Results for crystals that contain indium: lattice thermal conductivity at 300 K and band gap

For 15 crystals that contain indium, the table gives the lattice thermal conductivity at 300 K and band gap as calculated with r2SCAN. The calculations were run in the unnamed code.

```
crystal             lattice thermal conductivity at 300 K (W/(m K))  band gap (eV)
ScIn5N6 (P3m1)                                                63.47           0.58
AlGaIn2P4 (R3m)                                               36.50           1.34
AlGa2In2P5 (I-4m2)                                            35.83           1.80
AlGaInP3 (Imm2)                                               34.55           1.83
Al2Ga2InP5 (Imm2)                                             32.59           1.74
GaInAsP (Pmc2_1)                                              25.67           0.96
AlGa2InAs4 (P3m1)                                             21.47           0.71
Al3GaInSb5 (R3m)                                              18.87           0.47
AlIn4As5 (R3m)                                                17.47           0.42
In5SbAs4 (Imm2)                                               13.39           0.00
Al2In3Sb5 (R3m)                                               13.04           0.59
In6Sb2AsP3 (P3m1)                                             10.83           0.00
AlIn5Sb3As3 (P3m1)                                             8.96           0.00
AlInO3 (R32)                                                   8.78           3.25
In2S3 (I4_1md)                                                 2.16           2.29
```

The values in the table do not show any clear tendency linking the lattice thermal conductivity at 300 K with the band gap. The highest lattice thermal conductivity at 300 K in the table belongs to ScIn5N6 (63.47 W/(m K)), and the lowest to In2S3 (2.16 W/(m K)).